This section turns to 11 point defects in crystals that contain tellurium, whose outward shift of the neighbours and gap between filled and empty levels were computed with PBE as implemented in VASP and are listed in the table that follows.

```
crystal      crystal structure                                                                               defect  mean outward shift of neighbours (Å)  gap between filled and empty levels (eV)
MgTe                  wurtzite               Mg vacancy, −0.5% biaxial strain in the (0001) plane, cell of 35 atoms                                 -0.09                                      0.00
Mg2Zn3Te4Se                R3m                                          Mg vacancy (next to 4 Te), cell of 29 atoms                                 -0.26                                      0.00
ZnCd3Te4                  P3m1                                                         Zn vacancy, cell of 31 atoms                                 -0.06                                      0.00
Sb4Te3S3                     –                              Sb-on-S antisite (6-fold site), sheet, cell of 20 atoms                                  0.08                                      0.00
ZnHg4Te5                   R3m                                           Hg vacancy (site 4 of 4), cell of 29 atoms                                 -0.25                                      0.00
Cd4Hg2TeS5                  Cm                                           Cd vacancy (site 1 of 4), cell of 23 atoms                                 -0.05                                      0.00
BaTiTe2H2                 Pmm2  H vacancy (1-fold site), +0.75% biaxial strain in the (100) plane, cell of 23 atoms                                  0.15                                      0.12
Cd5Te3Se2                   Cm                                    Cd-on-Te antisite (site 3 of 3), cell of 30 atoms                                 -0.04                                      0.23
Pb4TeSeS2                 P2/m                                     Te-on-S antisite (site 1 of 2), cell of 32 atoms                                  0.14                                      0.24
RbLiCu2Te2               P-3m1                                                  Cu-on-Li antisite, cell of 24 atoms                                 -0.09                                      0.31
CdTe               zinc blende                                                         Te vacancy, cell of 31 atoms                                 -0.09                                      1.04
```

Within this set, the H vacancy in BaTiTe2H2 has the largest outward shift of the neighbours, at 0.15 Å, whereas the Mg vacancy in Mg2Zn3Te4Se has the smallest outward shift of the neighbours, at -0.26 Å. In this table, the gap between filled and empty levels and the outward shift of the neighbours do not appear to be related in any clear way.